### Volume per atom and density of crystals of space group R-3m

For this exercise I calculated the volume per atom and density of 19 crystals of space group R-3m with PBE+D3(BJ), running VASP, and collected the results in the table below. I did not calculate the mean atomic mass. It comes directly from the chemical formula.

\begin{tabular}{lrrr}
\hline
crystal & mean atomic mass (u) & volume per atom (Å³) & density (g/cm³) \\
\hline
BeF & 14 & 8.92 & 2.6 \\
CoO & 37 & 9.22 & 6.7 \\
K & 39 & 78.05 & 0.8 \\
MnCl2 & 42 & 22.48 & 3.1 \\
ZnGe2P6 & 44 & 17.82 & 4.1 \\
MoS2 & 53 & 16.98 & 5.2 \\
Ag2ClF & 68 & 17.31 & 6.5 \\
WS2 & 83 & 17.30 & 7.9 \\
Sn2SeO & 83 & 20.84 & 6.6 \\
LiSb2 & 83 & 23.50 & 5.9 \\
YZr2 & 90 & 25.08 & 6.0 \\
InSe & 97 & 29.50 & 5.5 \\
TiTe2 & 101 & 26.08 & 6.4 \\
WSe2 & 114 & 19.53 & 9.7 \\
InSb & 118 & 27.60 & 7.1 \\
Bi2Se3 & 131 & 28.21 & 7.7 \\
Bi2Te3 & 160 & 33.62 & 7.9 \\
BiTe & 168 & 32.01 & 8.7 \\
Bi & 209 & 34.55 & 10.0 \\
\hline
\end{tabular}

No crystal in the table has a volume per atom above that of K (78.05 Å³) or below that of BeF (8.92 Å³). I see a tendency for mean atomic mass and volume per atom to go up together, with some exceptions. Not every pair fits. The volume per atom of WSe2 is smaller than that of K (19.53 Å³ against 78.05 Å³), although the mean atomic mass of WSe2 is higher (114 u against 39 u).